**Results for crystals with the zinc-blende structure: band gaps**

The band gaps of 7 crystals with the zinc-blende structure are listed below. They were computed with Elk, using PW91. The structures used here come from an earlier relaxation with PBE. The mean atomic mass follows directly from the formula. No calculation is needed for it.

```
crystal  band gap (eV)  mean atomic mass (u)
CdS                1.0                    72
BeS                3.2                    21
TaAs               0.0                   128
ZnSe               1.1                    72
BeSe               2.7                    44
CdTe               0.5                   120
CdSe               0.4                    96
```

The band gap is largest for BeS, with 3.2 eV. It is smallest for TaAs, with 0.0 eV. Most crystals with a higher mean atomic mass have a smaller band gap. The rule is not strict. The tendency fails for CdTe and CdSe. Of the two, CdTe has the higher mean atomic mass, with 120 u against 96 u. But the band gap of CdTe is larger: 0.5 eV against 0.4 eV. Along CdS 1.0 eV, CdSe 0.4 eV, CdTe 0.5 eV, one element is replaced by the next one down its group. The band gap follows no steady direction. If only the 3 crystals that contain cadmium are counted, the mean band gap is 0.6 eV. The other crystals give a mean of 1.8 eV.

Measured band gaps are usually larger than those from PW91.